Crystals that contain manganese: net spin moment per atom, volume per atom, Fermi velocity and density of states near the Fermi level

The following table gives net spin moment per atom, volume per atom, Fermi velocity and density of states near the Fermi level for 15 crystals that contain manganese. The values were obtained from revTPSS calculations performed with VASP. Calculations of this kind do not establish whether all of these crystals can be made, and some of them exist only on paper.

```
crystal,net moment per atom (μB),volume per atom (Å³),mean Fermi velocity (×10⁵ m/s),DOS within 0.2 eV of the Fermi level (states/eV per atom)
MnFe (CsCl type),1.6,10.7,3.2,1.094
MnCu3 (Cu3Au type),1.0,12.0,3.9,0.621
MnAl (CsCl type),0.9,12.4,2.8,0.931
MnFeNiPd (P4mm),1.9,12.6,3.8,0.635
MnFeNiPt (P4mm),1.9,12.6,4.1,0.650
MnCoS (half-Heusler),1.3,13.0,2.4,0.652
MnPt3 (Cu3Au type),1.1,14.6,4.2,0.747
MnPd (CsCl type),2.3,14.6,6.5,0.513
MnPt (CsCl type),2.3,14.7,6.5,0.524
MnCoTe (half-Heusler),1.3,16.0,4.9,0.398
MnAg3 (Cu3Au type),1.1,16.4,6.5,0.510
MnAu3 (Cu3Au type),1.1,16.6,6.6,0.495
MnZnTeSe (P3m1),1.2,21.0,3.8,0.284
MnBi (NiAs type),1.7,22.2,5.9,0.447
MnCdTeSe (P3m1),1.2,23.7,3.0,0.167
```

In general, the volume per atom is smaller where the density of states near the Fermi level is higher, although the trend is not strict. The tendency does not hold for MnPt3 and MnCu3. Although MnPt3 has a higher density of states near the Fermi level (0.747 states/eV per atom, against 0.621 states/eV per atom for MnCu3), its volume per atom of 14.6 Å³ is larger than the 12.0 Å³ of MnCu3. In terms of density of states near the Fermi level, MnFe (1.094 states/eV per atom) and MnCdTeSe (0.167 states/eV per atom) mark the two ends of the range. The group series MnCu3 0.621 states/eV per atom, MnAg3 0.510 states/eV per atom, MnAu3 0.495 states/eV per atom shows a steady decrease in density of states near the Fermi level from each member to the next.